For 10 crystals of space group P2, the net spin moment per atom and band gap on the k-point mesh were calculated with r2SCAN using VASP, and the results are collected below. Crystal structures were taken from earlier PBE+U relaxations. Zero stands for any gap under 0.1 eV. Unlike the calculated columns, the mean atomic mass comes from the formula.

| crystal | mean atomic mass (u) | net moment per atom (μB) | gap on the k-point mesh (eV) |
|---|---|---|---|
| LiVTe3O12 | 37 | 0.001 | 1.80 |
| Li4VF8 | 18 | 0.077 | 0.88 |
| CrAl7Bi4O18 | 45 | 0.100 | 2.22 |
| V3WP4O20 | 28 | 0.036 | 0.00 |
| ZrNb2CoO8 | 39 | 0.250 | 1.71 |
| HfNb2FeO8 | 46 | 0.333 | 0.61 |
| ZrNb2NiO8 | 39 | 0.166 | 2.35 |
| Sr2LaCo3O7 | 46 | 0.615 | 0.00 |
| ZrTa2NiO8 | 53 | 0.167 | 2.69 |
| HfNb2NiO8 | 46 | 0.167 | 2.36 |

The net spin moment per atom is usually larger where the mean atomic mass is higher. LiVTe3O12 runs against this trend: its mean atomic mass is higher than that of Li4VF8 (37 u against 18 u), yet its net spin moment per atom is smaller (0.001 μB against 0.077 μB). The comparison of ZrTa2NiO8 with HfNb2FeO8 also runs against the tendency. ZrTa2NiO8 has a higher mean atomic mass, 53 u compared with 46 u, while its net spin moment per atom, 0.167 μB, is smaller than that of HfNb2FeO8, 0.333 μB. Values of net spin moment per atom range from 0.001 μB for LiVTe3O12 to 0.615 μB for Sr2LaCo3O7.